**Outward shift of the neighbours, defect formation energy and maximum shift of a host atom of point defects in crystals that contain lanthanum**

We collect here the outward shift of the neighbours, defect formation energy and maximum shift of a host atom of 6 point defects in crystals that contain lanthanum. r2SCAN+rVV10 calculations in the unnamed code provide every value.

```
crystal    crystal structure                                     defect  mean outward shift of neighbours (Å)  defect formation energy (eV)  max. shift of a host atom (Å)
LaOF                    R-3m               La vacancy, cell of 23 atoms                                  0.13                         14.95                          0.210
LaY3O6                  P3m1  Y vacancy (site 2 of 3), cell of 29 atoms                                  0.18                         14.32                          0.602
La2AlFeO6                R-3               Al vacancy, cell of 39 atoms                                  0.18                          8.05                          0.239
La3YO6                  P3m1  O vacancy (site 5 of 6), cell of 39 atoms                                  0.06                          6.95                          0.074
LaBiTeO2                I4mm        Bi-on-La antisite, cell of 25 atoms                                 −0.05                          5.71                          0.055
LaIr3B2               P6/mmm                B vacancy, cell of 35 atoms                                  0.08                          0.90                          0.141
```

Crystals with a larger maximum shift of a host atom tend to have a larger outward shift of the neighbours as well. The defects are neutral, and their energies refer to atoms exchanged with the pure elements.